# Gap between filled and empty levels and maximum atomic spin moment of point defects in crystals that contain oxygen

We used SIESTA with PBE to calculate the gap between filled and empty levels and maximum atomic spin moment of 12 point defects in crystals that contain oxygen, and the table summarizes what came out. We took structures that had already been relaxed with PBEsol.

| crystal | crystal structure | defect | gap between filled and empty levels (eV) | max. spin moment of an atom (μB) |
|---|---|---|---|---|
| ZnWO4 | P2/c | F interstitial, cell of 25 atoms | 1.06 | 0.630 |
| Ta2O5 | Cmmm | N-doped, cell of 28 atoms | 0.68 | 0.674 |
| SiO2 | P3_221 | 16.7% N | 0.67 | 0.714 |
| NaNO2 | Imm2 | Se-doped, cell of 32 atoms | 0.57 | 0.470 |
| Sc2GaInO6 | R3 | Sc vacancy (site 2 of 2), cell of 39 atoms | 0.12 | 0.540 |
| Sr2LaRuO6 | R-3 | Hf-doped, cell of 40 atoms | 0.00 | 1.845 |
| WMoO6 | P4mm | 4.17% N | 0.00 | 0.572 |
| K3NaCr2O8 | P-3m1 | 4.17% Br | 0.00 | 0.830 |
| CaSO4 | Cmcm | 16.7% Y | 0.00 | 0.545 |
| Ba2ZrTiO6 | P4mm | N-doped, cell of 40 atoms | 0.00 | 0.719 |
| MgZnCdO3 | P3m1 | N-doped, cell of 36 atoms | 0.00 | 0.599 |
| ZrHfO4 | Pban | Ta-doped, cell of 24 atoms | 0.00 | 0.683 |

The largest maximum atomic spin moment in the table belongs to Hf-doped Sr2LaRuO6, at 1.845 μB, while Se-doped NaNO2 has the smallest, at 0.470 μB. Sorting the crystals by gap between filled and empty levels gives no clear ordering of the maximum atomic spin moment.